For each of 13 crystals that contain platinum, the file records the mean nearest-neighbour distance, Debye temperature and shear modulus as calculated with r2SCAN using the unnamed code.

```
crystal	mean nearest-neighbour distance (Å)	elastic Debye temperature (K)	shear modulus (GPa)
Cs2PtI2Cl2 (Cmmm)	2.763	110	6.01
ZrAu7Pt (Imm2)	2.809	133	18.19
Pt4GeTe5 (R-3m)	2.778	234	43.57
TaAg3Pt (Cm)	2.732	260	55.12
Sc2PdPtSb2 (P-4m2)	2.742	310	55.31
TiAl2Pt (P3m1)	2.685	361	57.96
TaAgPt3 (Cm)	2.748	287	85.25
TaPt4 (I4/m)	2.772	290	96.26
TaPt5 (C2/m)	2.741	292	97.94
AlPt3 (Cu3Au type)	2.750	329	101.23
Ta4NiPt (I422)	2.622	333	105.97
Al2Ni3Pt3 (Fmmm)	2.605	407	107.95
PtIr3 (Cu3Au type)	2.734	392	184.00
```

The values of Debye temperature span from 110 K (Cs2PtI2Cl2) up to 407 K (Al2Ni3Pt3). Crystals with a higher shear modulus generally also have a higher Debye temperature, although the pattern is not without exceptions.

TaPt5 and TiAl2Pt go against this tendency. The shear modulus of TaPt5 is higher (97.94 GPa compared with 57.96 GPa), but its Debye temperature, at 292 K, is lower than the 361 K of TiAl2Pt. The same holds for TaAgPt3 compared with Sc2PdPtSb2: although the shear modulus of TaAgPt3 (85.25 GPa) is higher than that of Sc2PdPtSb2 (55.31 GPa), the Debye temperature of TaAgPt3 is lower, at 287 K against 310 K.